Crystals that contain strontium: calculated minimum direct gap, effective electron mass, volume per atom and effective hole mass

Listed are 8 crystals that contain strontium with their minimum direct gap, effective electron mass, volume per atom and effective hole mass, as calculated by r2SCAN in VASP.

```
crystal              minimum direct gap (eV)  electron mass (mₑ)  volume per atom (Å³)  hole mass (mₑ)
SrWO4 (I4_1/a)                         4.846                3.01                14.752            2.51
Sr3HfSn2O9 (P4/mmm)                    3.147                0.30                13.585            1.69
SrClF (P4/nmm)                         6.509                0.55                19.823            1.63
SrCa2N2 (P-3m1)                        2.212                0.28                18.582            1.47
CsSrBr3 (Pnma)                         5.057                0.36                39.281            1.42
SrI2 (fluorite)                        3.587                0.52                43.372            0.64
Sr3AlAs3 (Cmce)                        1.305                0.55                28.852            0.54
Sr4Sb2O (I4/mmm)                       1.455                0.24                30.784            0.32
```

On the whole, the effective hole mass is smaller where the volume per atom is larger, although the tendency is not strict. An exception is seen for CsSrBr3 and Sr3AlAs3: CsSrBr3 has the larger volume per atom of the two (39.281 Å³ against 28.852 Å³), yet its effective hole mass is larger (1.42 mₑ against 0.54 mₑ). For SrI2, a larger volume per atom is obtained than for Sr4Sb2O (43.372 Å³ against 30.784 Å³). Even so, the effective hole mass of SrI2 (0.64 mₑ) is larger than that of Sr4Sb2O (0.32 mₑ), so this pair runs counter to the tendency as well.